Below are 7 point defects in crystals that contain nitrogen with their change in volume per atom, maximum gap near the Fermi level and distance to the site's neighbours. All values were calculated with LDA using VASP 6.6.1.

| crystal | crystal structure | defect | change in volume (%) | max. gap near the Fermi level (eV) | mean distance to neighbours (Å) |
|---|---|---|---|---|---|
| GeN2 | Pa-3 | Se-doped, cell of 24 atoms | 10.4 | 1.09 | 1.7784 |
| Al3GaIn2N6 | P3m1 | 4.17% Se | 4.6 | 1.06 | 2.4035 |
| TiSiN2O | P2_1 | 16.7% Sc | 1.6 | 2.50 | 2.0257 |
| Al5GaN6 | P31m | 6.67% Zn | 0.7 | 3.64 | 1.9788 |
| BN | I-4m2 | O-doped, −2% biaxial strain in the (001) plane, cell of 32 atoms | 0.5 | 3.65 | 1.6325 |
| GaN | Cmc2_1 | Mg-doped, +1.2% biaxial strain in the (11-20) plane, cell of 32 atoms | 0.1 | 2.04 | 2.0370 |
| Sc2InN3 | P-3m1 | 4.17% O | −0.1 | 0.35 | 2.3328 |

Where the maximum gap near the Fermi level is larger, the distance to the site's neighbours is mostly smaller. An exception: TiSiN2O with 16.7% Sc, with maximum gap near the Fermi level 2.50 eV, has a distance to the site's neighbours of 2.0257 Å, while Se-doped GeN2, with maximum gap near the Fermi level 1.09 eV, has 1.7784 Å. So TiSiN2O with 16.7% Sc has the larger maximum gap near the Fermi level, but its distance to the site's neighbours is larger. Of all entries, O-doped BN has the largest maximum gap near the Fermi level, at 3.65 eV, and Sc2InN3 with 4.17% O the smallest, at 0.35 eV.